Cadmium-doped crystals: maximum gap near the Fermi level and maximum atomic spin moment

The data cover 16 cadmium-doped crystals. Their maximum gap near the Fermi level and maximum atomic spin moment were computed in VASP at the HSE06 level. The structures used here come from an earlier relaxation with r2SCAN.

| crystal | crystal structure | defect | max. gap near the Fermi level (eV) | max. spin moment of an atom (μB) |
|---|---|---|---|---|
| ZnAlInO4 | Imma | Cd-doped, cell of 28 atoms | 2.82 | 0.129 |
| In2Si2O7 | Fd-3m | Cd-doped, cell of 44 atoms | 3.37 | 0.134 |
| Y3InN4 | R-3m | Cd-doped, cell of 32 atoms | 1.72 | 0.135 |
| ScAl3O6 | R3 | Cd-doped, cell of 40 atoms | 6.15 | 0.138 |
| Sc2Si2O7 | Fd-3m | Cd-doped, cell of 44 atoms | 5.22 | 0.139 |
| AlGa2InO6 | R3 | Cd-doped, cell of 40 atoms | 3.31 | 0.144 |
| GaInF6 | R-3 | Cd-doped, cell of 32 atoms | 5.83 | 0.154 |
| BaCu2O2 | I4_1/amd | Cd-doped, cell of 30 atoms | 1.34 | 0.177 |
| In4SeS5 | C2 | Cd-doped, cell of 40 atoms | 0.83 | 0.199 |
| BaAl2O4 | P6_322 | Cd-doped, cell of 42 atoms | 4.41 | 0.204 |
| YCuO2 | R-3m | Cd-doped, cell of 28 atoms | 1.70 | 0.218 |
| ScAl2GaN4 | Pm | Cd-doped, cell of 32 atoms | 3.41 | 0.218 |
| Sr3AlO4F | I4/mcm | Cd-doped, cell of 36 atoms | 4.03 | 0.236 |
| Sc2O3 | C2/m | Cd-doped, cell of 45 atoms | 4.39 | 0.283 |
| Si3N4 | P6_3/m | Cd-doped, cell of 42 atoms | 4.14 | 0.522 |
| MgMnCr4Se8 | F-43m | Cd-doped, cell of 28 atoms | 0.73 | 4.431 |

In this table, the maximum atomic spin moment does not follow the maximum gap near the Fermi level in any clear way. The maximum gap near the Fermi level ranges from 0.73 eV for Cd-doped MgMnCr4Se8 to 6.15 eV for Cd-doped ScAl3O6.